Each row of the table is one of 15 point defects in crystals that contain hafnium. The columns hold defect formation energy, maximum shift of a host atom and outward shift of the neighbours, and these were computed in MACE with MACE-MPA-0.

| crystal | crystal structure | defect | defect formation energy (eV) | max. shift of a host atom (Å) | mean outward shift of neighbours (Å) |
|---|---|---|---|---|---|
| HfSi2Ge2SnN8 | P1 | Ge vacancy (site 1 of 2), cell of 27 atoms | 4.77 | 1.00 | 0.4 |
| Sr2HfRuO6 | I4/m | Sr vacancy, cell of 29 atoms | 5.48 | 0.27 | 0.1 |
| ZrHf2Si3N8 | P1 | N vacancy (site 8 of 8), cell of 27 atoms | 2.27 | 0.27 | 0.0 |
| Ba2SrHf3O9 | Cmmm | O vacancy (site 3 of 4), cell of 29 atoms | 6.56 | 0.20 | 0.0 |
| Zr2HfTiO8 | I-42m | O vacancy (4-fold site), cell of 23 atoms | 5.28 | 0.19 | 0.0 |
| HfSnO4 | Cmmm | O vacancy (next to 1 Hf and 2 Sn), cell of 23 atoms | 4.61 | 0.18 | 0.0 |
| ZrHf3O8 | P-4m2 | O vacancy (site 2 of 4), cell of 47 atoms | 4.39 | 0.17 | 0.1 |
| HfTiC2 | R-3m | C vacancy, cell of 27 atoms | 0.87 | 0.15 | 0.1 |
| ZrHfCN | Pmn2_1 | Zr vacancy, cell of 31 atoms | 5.55 | 0.14 | 0.1 |
| Zr3Hf2TiN6 | P3m1 | Ti vacancy, cell of 47 atoms | 2.94 | 0.11 | 0.1 |
| HfVH4 | R-3m | V vacancy, cell of 23 atoms | 0.87 | 0.10 | 0.1 |
| Hf3WC4 | R-3m | W vacancy, cell of 31 atoms | 4.51 | 0.08 | 0.1 |
| ZrHfC2 | R-3m | Zr-on-Hf antisite, cell of 28 atoms | 0.31 | 0.02 | 0.0 |
| Hf2TaNbC4 | P2/m | Hf-on-Nb antisite, cell of 32 atoms | -0.87 | 0.02 | 0.0 |
| ZrHf3Nb4N8 | P-6m2 | Hf-on-Nb antisite (site 2 of 2), cell of 32 atoms | -1.48 | 0.01 | 0.0 |

For most crystals here, the maximum shift of a host atom and the defect formation energy change in the same direction. A larger maximum shift of a host atom usually comes with a higher defect formation energy. Not every pair fits. Compare the N vacancy in ZrHf2Si3N8 (maximum shift of a host atom 0.27 Å, defect formation energy 2.27 eV) with the Zr vacancy in ZrHfCN (maximum shift of a host atom 0.14 Å, defect formation energy 5.55 eV). The maximum shift of a host atom is larger for the N vacancy in ZrHf2Si3N8, and yet the defect formation energy is lower. A further exception comes from the C vacancy in HfTiC2 and the W vacancy in Hf3WC4. Here the C vacancy in HfTiC2 has a larger maximum shift of a host atom of 0.15 Å, while the W vacancy in Hf3WC4 has 0.08 Å. Even so, the defect formation energy of the C vacancy in HfTiC2 is lower: 0.87 eV against 4.51 eV.

The defects are neutral. Their energies are for atoms exchanged with the pure elements.